# Films with (100) faces: mean nearest-neighbour distance and surface energy

For 8 films with (100) faces I ran PET-OMat-S+D3(BJ) calculations in UPET 0.3.1 to get the mean nearest-neighbour distance and surface energy. The values are in the table.

| crystal | crystal structure | film | mean nearest-neighbour distance (Å) | surface energy (J/m²) |
|---|---|---|---|---|
| GaInN2(100) | Pmn2_1 | 6.8 Å | 1.954 | 1.602 |
| PbO2(100) | Pbcn | 5.1 Å | 2.081 | 1.207 |
| TaP2(100) | C2/m | 3.9 Å | 2.360 | 2.591 |
| Hf4P4C(100) | I4/mmm | 6.8 Å | 2.390 | 1.065 |
| CdHgS2(100) | Pca2_1 | 3.6 Å | 2.471 | 0.351 |
| TiBrCl(100) | P4/nmm | 4.6 Å | 2.540 | 0.307 |
| Ga3Sb2As(100) | I-4m2 | 6.3 Å | 2.573 | 0.706 |
| ZnHg4Te5(100) | Imm2 | 9.0 Å | 2.721 | 0.282 |

I see a tendency for the surface energy to be lower where the mean nearest-neighbour distance is larger. TaP2(100) and GaInN2(100) do not fit the trend: mean nearest-neighbour distance 2.360 Å against 1.954 Å, yet surface energy 2.591 J/m² against 1.602 J/m², so the surface energy of TaP2(100) is higher.